### Computed effective electron mass, formation energy, minimum optical phonon frequency and maximum zone-centre phonon frequency without LO shift for crystals of space group Cmmm

Listed below are the effective electron mass, formation energy, minimum optical phonon frequency and maximum zone-centre phonon frequency without LO shift of 6 crystals of space group Cmmm. All values were calculated with vdW-DF-cx in SIESTA 5.4.2.

```
crystal,electron mass (mₑ),formation energy (eV/atom),min. optical phonon at Γ (cm⁻¹),"max. phonon at Γ, no LO shift (cm⁻¹)"
KAl2TlCl8,0.590,-1.825,-69,397.82
NbBiO4,0.536,-2.097,-163,734.52
BiSbO4,0.365,-1.216,-47,649.69
KAl2TlH8,0.344,-0.121,27,1786.42
Y2ScAlN4,0.198,-1.829,-206,664.54
ScAlIn2N4,0.144,-0.853,117,640.32
```

As a tendency, a higher formation energy is found together with a higher minimum optical phonon frequency. Against this tendency, NbBiO4 has a higher minimum optical phonon frequency than Y2ScAlN4 (−163 cm⁻¹ and −206 cm⁻¹) and still a lower formation energy (−2.097 eV/atom and −1.829 eV/atom). Among these crystals, KAl2TlH8 has the highest formation energy, at −0.121 eV/atom, and NbBiO4 the lowest formation energy, at −2.097 eV/atom. Imaginary frequencies are listed as negative values. Their presence shows that the structure is unstable in the given form.